Crystals of space group P3m1 and their minimum direct gaps

Calculations with PySCF at the PBEsol0 level furnish the minimum direct gaps of the 9 crystals of space group P3m1 collected in the following table. All structures had been relaxed beforehand at the PBEsol level. Unlike the other columns, the mean atomic mass is fixed by the formula alone and was not calculated.

| crystal | minimum direct gap (eV) | mean atomic mass (u) |
|---|---|---|
| CdPbS2 | 3.08 | 95.9 |
| CdPbSe2 | 2.81 | 119.4 |
| CdPbTe2 | 2.53 | 143.7 |
| AlInAsP | 2.08 | 61.9 |
| ZnCdSe2 | 2.05 | 83.9 |
| ZnCdTe2 | 2.04 | 108.2 |
| Si3Ge | 1.97 | 39.2 |
| Zn2TeS | 1.55 | 72.6 |
| Al2PN | 0.76 | 24.7 |

Of the crystals in the table, CdPbS2 has the largest minimum direct gap, at 3.08 eV, and Al2PN the smallest, at 0.76 eV. Taken as a whole, the table shows the mean atomic mass increasing with the minimum direct gap, albeit not in every case. Compare CdPbS2 with CdPbTe2. With 3.08 eV against 2.53 eV, CdPbS2 has a larger minimum direct gap, yet its mean atomic mass of 95.9 u is lower than the 143.7 u of CdPbTe2. Likewise, AlInAsP has a larger minimum direct gap than ZnCdTe2 (2.08 eV and 2.04 eV respectively), but the mean atomic mass of AlInAsP, at 61.9 u, is lower than that of ZnCdTe2, at 108.2 u.